Please find below the minimum optical phonon frequency and volume per atom of 14 crystals of space group I4/mmm, which I calculated with PET-OMAD-S in UPET.

| crystal | min. optical phonon at Γ (cm⁻¹) | volume per atom (Å³) |
|---|---|---|
| Ca2Sb | 71 | 30.4 |
| Pb3SeS2 | 25 | 26.6 |
| RbN2 | 143 | 21.7 |
| Li3ICl2 | -104 | 19.9 |
| SrC2 | 187 | 18.4 |
| Bi2SeO2 | 41 | 18.2 |
| Ba2PbO4 | 58 | 17.6 |
| YPd2Si2 | 108 | 16.6 |
| AlAg8 | 88 | 16.4 |
| Ba2SnO4 | 88 | 16.3 |
| W3Si4 | 115 | 13.7 |
| HfTa3C4 | 114 | 11.2 |
| W4N3 | -191 | 10.9 |
| Ti2MoN3 | -34 | 9.5 |

Across these crystals, the minimum optical phonon frequency and the volume per atom vary without any clear relation to each other. The minimum optical phonon frequency is highest for SrC2 and lowest for W4N3, at 187 cm⁻¹ and -191 cm⁻¹. I should point out that a negative phonon frequency in the table stands for an imaginary one, and that its presence shows the structure is not stable in the form considered.